## Density and lattice parameter a of crystals of space group Fm-3m that contain oxygen

For 7 crystals of space group Fm-3m that contain oxygen we calculated the density and lattice parameter a with PBE+U in SIESTA 5.4.2, and the results are gathered in the table below.

\begin{tabular}{lrr}
\hline
crystal & density (g/cm³) & a (Å) \\
\hline
K2TaVO6 & 5.564 & 7.856 \\
Ba2TiSnO6 & 6.358 & 8.249 \\
Sr2HfTiO6 & 6.210 & 8.104 \\
BaSrTi2O6 & 5.374 & 8.016 \\
Ba2ZrTiO6 & 5.974 & 8.275 \\
SrCaTi2O6 & 4.336 & 7.880 \\
K2TaBiO6 & 6.562 & 8.296 \\
\hline
\end{tabular}

As a rule of thumb for this table, a larger lattice parameter a goes along with a higher density, though not in every case. The tendency does not hold for BaSrTi2O6 and K2TaVO6. Although the lattice parameter a of BaSrTi2O6 is larger (8.016 Å against 7.856 Å), its density is lower than that of K2TaVO6 (5.374 g/cm³ against 5.564 g/cm³). For the 3 crystals that contain strontium, the lattice parameter a averages 8.000 Å, whereas the other crystals come to 8.169 Å on average.